Crystals of space group Pmm2 and their calculated shear modulus and Poisson's ratio

Listed below are the calculated shear modulus and Poisson's ratio of 18 crystals of space group Pmm2. All values come from PBEsol calculations carried out in the unnamed plane-wave code.

| crystal | shear modulus (GPa) | Poisson's ratio |
|---|---|---|
| TaMoN2 | 204.8 | 0.26 |
| NaLiAg2Cl4 | 12.3 | 0.36 |
| TaNbN2 | 243.2 | 0.22 |
| In2CuAg | 15.4 | 0.41 |
| NbWSiC | 91.9 | 0.33 |
| In3As2P | 27.6 | 0.30 |
| VW2MoC4 | 233.2 | 0.24 |
| VMoN2 | 242.9 | 0.23 |
| NbMoN2 | 208.5 | 0.26 |
| Ti2VWSi4 | 51.6 | 0.37 |
| PtIrW2 | 196.9 | 0.26 |
| InCuSeS | 24.2 | 0.34 |
| AlGaSbAs | 34.4 | 0.26 |
| HfTi2WO8 | 33.1 | 0.36 |
| TaWMo2As4 | 113.1 | 0.26 |
| In6Sb3AsP2 | 23.7 | 0.30 |
| AlGa3Bi3P | 24.1 | 0.29 |
| Ta2SiGe | 55.3 | 0.37 |

The Poisson's ratio is highest for In2CuAg, at 0.41, and lowest for TaNbN2, at 0.22. As a general tendency, the shear modulus is lower where the Poisson's ratio is higher. The tendency does not hold for every pair. For Ti2VWSi4, the Poisson's ratio is higher than for In6Sb3AsP2 (0.37 and 0.30), but the shear modulus is higher (51.6 GPa and 23.7 GPa). The mean Poisson's ratio is 0.24 for the 4 crystals that contain nitrogen and 0.32 for the others. Whether all of these crystals can actually be made is not settled by calculations of this kind, and some exist only on paper.